Calculated minimum direct gaps for crystals of space group Pmm2

We calculated the minimum direct gaps of 15 crystals of space group Pmm2 with WC, using GPAW 26.7.0. The results are shown in the table below. The crystal structures used here were relaxed beforehand with a different method, r2SCAN. The mean atomic mass is not a result of the calculations. It follows directly from the chemical formula.

| crystal | mean atomic mass (u) | minimum direct gap (eV) |
|---|---|---|
| Ga2SbP | 73 | 0.2 |
| Al4As3P | 45 | 1.3 |
| Mg2Cd2Te3S | 86 | 1.0 |
| GaBAsP | 47 | 0.3 |
| TiSnPb2O6 | 68 | 2.2 |
| CaSn2PbO6 | 58 | 2.3 |
| Ba3ZrTi2O9 | 50 | 2.5 |
| Mg2Hg2Te3S | 108 | 0.4 |
| Cd4Te3Se | 114 | 0.4 |
| HfSnPb2O6 | 81 | 2.7 |
| Na2TaNbO6 | 42 | 2.1 |
| ZrTi2Pb3O9 | 64 | 2.3 |
| ZrTiSn2O6 | 47 | 1.5 |
| Cs2Sn2Br3Cl3 | 85 | 0.8 |
| ZrSnPb2O6 | 72 | 2.6 |

Among these crystals, the minimum direct gap is largest for HfSnPb2O6, where it reaches 2.7 eV. It is smallest for Ga2SbP, at 0.2 eV. Sorting the crystals by minimum direct gap does not bring any order into the mean atomic mass. In this table, the two properties are not clearly related. Consider the series TiSnPb2O6 2.2 eV, ZrSnPb2O6 2.6 eV, HfSnPb2O6 2.7 eV. Only one element changes here, each time to the next one down the same group, and the minimum direct gap goes up at each step.